For 8 crystals of space group P3m1 that contain carbon, the elastic constant C44, elastic constant C11, Poisson's ratio and elastic constant C12 were calculated with PET-OMAD-S using UPET, and the results are given below.

| crystal | C44 (GPa) | C11 (GPa) | Poisson's ratio | C12 (GPa) |
|---|---|---|---|---|
| SnPb2C | 2 | 69.02 | 0.416 | 30.47 |
| NbWSi2C4 | 4 | 332.41 | 0.416 | 125.33 |
| NbSi3C4 | 16 | 382.99 | 0.357 | 96.55 |
| GeSn4C | 17 | 69.70 | 0.357 | 39.97 |
| TaNbSi2C4 | 38 | 335.21 | 0.341 | 111.42 |
| HfV2SiC4 | 77 | 296.81 | 0.322 | 170.90 |
| Hf5NbAl2C4 | 115 | 302.89 | 0.212 | 83.29 |
| ZrHf2C2N | 185 | 443.08 | 0.218 | 120.42 |

As a tendency, elastic constant C44 and Poisson's ratio move in opposite directions across these crystals. Against this tendency, ZrHf2C2N combines a higher elastic constant C44 than Hf5NbAl2C4 (185 GPa against 115 GPa) with a Poisson's ratio that is higher (0.218 against 0.212). A mean Poisson's ratio of 0.251 holds for the 3 crystals that contain hafnium, and a mean of 0.377 for all others.